We calculated the minimum direct gaps of 18 crystals of two elements with LDA, using GPAW, and the results are collected in the table. The structures used here were not relaxed with the same method. They had been relaxed earlier with HSE06. Unlike the other columns, the mean atomic mass needs no calculation beyond the chemical formula.

```
crystal           minimum direct gap (eV)  mean atomic mass (u)
MgSe (P4_2/mnm)                     2.373                  51.6
MgTe (P4_2/mnm)                     2.204                  76.0
ZrS2 (Fd-3m)                        0.365                  51.8
MgS (P4_2/mnm)                      3.050                  28.2
ZnS (P6_3mc)                        1.841                  48.7
BeO (P4_2/mnm)                      7.240                  12.5
Mg2C3 (Pnnm)                        2.626                  16.9
WO3 (P6/mmm)                        1.325                  58.0
SiO2 (fluorite)                     2.130                  20.0
CdP2 (Pna2_1)                       1.590                  58.1
SiO2 (I4_1/amd)                     6.851                  20.0
Sn2Te5 (C2/m)                       0.611                 125.1
BeSe (NiAs type)                    2.851                  44.0
SiSn (P6_3mc)                       0.258                  73.4
BeS (P4_2/mnm)                      4.765                  20.5
InP (wurtzite)                      0.439                  72.9
In2S3 (R-3c)                        0.475                  65.2
SiN2 (Pa-3)                         5.747                  18.7
```

There is an inverse tendency here: a larger minimum direct gap usually comes with a lower mean atomic mass. The tendency does not always hold. For MgTe the minimum direct gap is 2.204 eV, for ZrS2 it is 0.365 eV. The mean atomic mass of MgTe is 76.0 u, which is higher than the 51.8 u of ZrS2. A second exception concerns BeSe and SiO2 (fluorite). BeSe has the larger minimum direct gap, 2.851 eV against 2.130 eV, yet its mean atomic mass is higher than that of SiO2 (fluorite), 44.0 u against 20.0 u.